So far, 10 crystals of space group C2/m have been calculated with SevenNet-l3i5 in SevenNet, and their transverse speed of sound and volume per atom are listed in the table.

| crystal | transverse speed of sound (km/s) | volume per atom (Å³) |
|---|---|---|
| Ti4Cr3N7 | 3.88 | 9.36 |
| Ti2TaVC4 | 4.71 | 10.24 |
| Li2Al3AuO6 | 3.07 | 10.54 |
| Zr7NbN8 | 4.00 | 12.12 |
| CoW3Si6Ge2 | 2.98 | 13.75 |
| ZnSnO3 | 2.38 | 14.29 |
| Sr2CuAuO4 | 2.17 | 15.74 |
| Ta6Nb | 1.12 | 18.32 |
| HfSi3Se8 | 2.15 | 22.70 |
| Y2Si2S7 | 2.83 | 24.95 |

The largest volume per atom in the table belongs to Y2Si2S7, at 24.95 Å³, and the smallest to Ti4Cr3N7, at 9.36 Å³. As a rule, a higher transverse speed of sound goes along with a smaller volume per atom in this table.

For Y2Si2S7 and Sr2CuAuO4, things go the other way: Y2Si2S7 leads in transverse speed of sound with 2.83 km/s against 2.17 km/s, but its volume per atom is larger, at 24.95 Å³ compared with 15.74 Å³. With almost equal transverse speeds of sound, 2.17 km/s for Sr2CuAuO4 and 2.15 km/s for HfSi3Se8, the two still differ in volume per atom: 15.74 Å³ against 22.70 Å³. Taking the 3 crystals that contain silicon separately, their mean volume per atom is 20.47 Å³, and that of the others 12.94 Å³.

Whether each of these crystals can actually be made is not shown by such calculations. Some of them exist only on paper.